# Table of density of states near the Fermi level, work function and surface energy for films that contain nickel

The workflow computed density of states near the Fermi level, work function and surface energy for 13 films that contain nickel. It used PBEsol as the method and SIESTA as the program. The results are collected in the following table.

```
crystal,crystal structure,film,DOS within 0.2 eV of the Fermi level (states/eV per atom),work function (eV),surface energy (J/m²)
CaNi2Si2(100),I4/mmm,7.9 Å,0.577,3.85,1.709
Co4Ni(001),Immm,18.3 Å,1.149,4.02,3.383
NiCu(11-20),R-3m,7.5 Å,1.027,4.20,2.840
FeNi(110),P4/mmm,14.0 Å,0.819,4.32,3.124
GaNi2As(010),Pmc2_1,11.4 Å,0.385,4.33,1.770
Ni4Mo(001),I4/m,3.5 Å,1.364,4.47,3.240
FeNiPt(11-20),P3m1,6.6 Å,0.976,4.49,2.591
Ni2SiGe(010),Pmn2_1,15.7 Å,0.422,4.53,2.070
Al3NiPtRh(100),Amm2,4.2 Å,0.571,4.72,1.869
Al2NiPt(110),P4/mmm,8.4 Å,0.483,4.73,1.613
Al3Ni2Rh(001),C2/m,6.2 Å,0.458,4.74,1.898
CoNiSi4(11-20),R-3m,7.5 Å,0.385,4.88,1.850
Ni2Pt(110),I4/mmm,5.6 Å,1.689,5.01,2.778
```

In this table, a higher surface energy tends to go with a higher density of states near the Fermi level. The tendency has exceptions. The tendency does not hold for every pair. For Ni2SiGe(010), the surface energy is higher than for CaNi2Si2(100) (2.070 J/m² and 1.709 J/m²), but the density of states near the Fermi level is lower (0.422 states/eV per atom and 0.577 states/eV per atom).

Another exception is CoNiSi4(11-20) compared with Al2NiPt(110). CoNiSi4(11-20) has the higher surface energy, at 1.850 J/m² against 1.613 J/m². Its density of states near the Fermi level is nonetheless lower, at 0.385 states/eV per atom against 0.483 states/eV per atom. The mean surface energy is 1.793 J/m² for the 3 crystals that contain aluminium and 2.535 J/m² for all others. The highest surface energy in the table is that of Co4Ni(001), 3.383 J/m². The lowest is that of Al2NiPt(110), 1.613 J/m².